For 14 point defects in crystals that contain oxygen, the gap between filled and empty levels and maximum atomic spin moment were calculated with r2SCAN, using GPAW. The table collects the results.

```
crystal    crystal structure                            defect  gap between filled and empty levels (eV)  max. spin moment of an atom (μB)
Ta2O5                   C2/c      Ta vacancy, cell of 27 atoms                                     1.643                              0.30
KNbO3                    R3m        Ru-doped, cell of 35 atoms                                     1.347                              1.91
Mg2SiGeO6                 R3        In-doped, cell of 40 atoms                                     0.000                              0.06
SiGe3O8                   C2        Al-doped, cell of 24 atoms                                     0.174                              0.15
ZnO              zinc blende                           6.25% N                                     0.000                              0.16
Sc2TaNbO8                 P2        Cd-doped, cell of 24 atoms                                     0.000                              0.11
TiO2                  P6_222                          16.7% Br                                     0.021                              0.40
BAsO4                    I-4      As vacancy, cell of 29 atoms                                     0.000                              0.15
KAlSiO4                 P6_3        Sb-doped, cell of 42 atoms                                     1.178                              0.16
GeO2                P4_2/mnm         B-doped, cell of 24 atoms                                     0.000                              0.17
MgCr2O4               spinel                            25% Mn                                     0.422                              3.70
Al2SiO5                 Pnma        Zn-doped, cell of 32 atoms                                     0.000                              0.15
YVO4                I4_1/amd  H interstitial, cell of 37 atoms                                     0.408                              0.86
SiGeO4                  Cmmm        Ta-doped, cell of 24 atoms                                     0.760                              0.72
```

There is a tendency for the maximum atomic spin moment to be larger in crystals whose gap between filled and empty levels is larger. Compare the Ta vacancy in Ta2O5 with MgCr2O4 with 25% Mn: a larger gap between filled and empty levels for the Ta vacancy in Ta2O5 (1.643 eV against 0.422 eV) comes with a smaller maximum atomic spin moment (0.30 μB against 3.70 μB). The trend also fails for Al-doped SiGe3O8 relative to B-doped GeO2. Although its gap between filled and empty levels is larger (0.174 eV versus 0.000 eV), Al-doped SiGe3O8 has a maximum atomic spin moment of 0.15 μB, which is smaller than the 0.17 μB of B-doped GeO2.